**Calculated values: density and Young's modulus of crystals that contain platinum**

The table lists the density and Young's modulus of 15 crystals that contain platinum, calculated with EAM in LAMMPS.

\begin{tabular}{lrr}
\hline
crystal & density (g/cm³) & Young's modulus (GPa) \\
\hline
CoPt3 (Cu3Au type) & 19.171 & 221.3 \\
TiAu4Pt4 (Cm) & 18.478 & 84.9 \\
FePdPt2 (P4/mmm) & 16.544 & 202.5 \\
AlPtW6 (Pm-3) & 16.460 & 329.2 \\
Ni2PdPt2 (Cm) & 15.468 & 157.4 \\
FeCo3Pt2 (P3m1) & 13.792 & 147.0 \\
NiCu2Pt (I4/mmm) & 13.497 & 159.8 \\
Cu5AgPt2 (Cmmm) & 13.306 & 92.9 \\
CoCu2Pt (R3m) & 12.833 & 122.5 \\
Fe3Pd4Pt (I4/mmm) & 12.033 & 166.2 \\
Cu5Pt (P-3m1) & 11.655 & 112.7 \\
Ni12PdPt2 (C2/m) & 11.360 & 177.9 \\
Co3Ni3Pt (R3m) & 11.257 & 169.3 \\
Co2Ni6Pd3Pt (Pmm2) & 11.076 & 153.6 \\
FeCo6Pt (P4/mmm) & 10.910 & 137.4 \\
\hline
\end{tabular}

Across the table, the Young's modulus and the density vary without a recognizable connection. The density is highest for CoPt3, with 19.171 g/cm³, and lowest for FeCo6Pt, with 10.910 g/cm³.